Results on lattice parameter c, band gap and formation energy for crystals of space group Cm that contain sulfur

For 7 crystals of space group Cm that contain sulfur, the lattice parameter c, band gap and formation energy have been calculated with PBE+D4, using CP2K 2026.2. The results are collected in the table below. Whether every one of these crystals can be prepared is not shown by calculations of this kind, and some exist only on paper.

| crystal | c (Å) | band gap (eV) | formation energy (eV/atom) |
|---|---|---|---|
| Cu2AuAsSe3S | 5.442 | 0.00 | -0.028 |
| Cu2AuAsSeS3 | 5.336 | 0.00 | -0.111 |
| BiSb3TeSe2S3 | 6.998 | 0.15 | -0.279 |
| ZnCd3Te2SeS | 6.131 | 0.51 | -0.501 |
| Li3PSe3S | 6.478 | 1.93 | -0.789 |
| Li3PSeS3 | 6.334 | 2.41 | -0.945 |
| Mg3CdSe2S2 | 7.169 | 2.23 | -1.189 |

In general, the larger the lattice parameter c, the lower the formation energy, with some exceptions. This does not hold for BiSb3TeSe2S3 and Li3PSeS3. The lattice parameter c is 6.998 Å for BiSb3TeSe2S3 and 6.334 Å for Li3PSeS3, while the formation energy is -0.279 eV/atom and -0.945 eV/atom, so the formation energy of BiSb3TeSe2S3 is higher.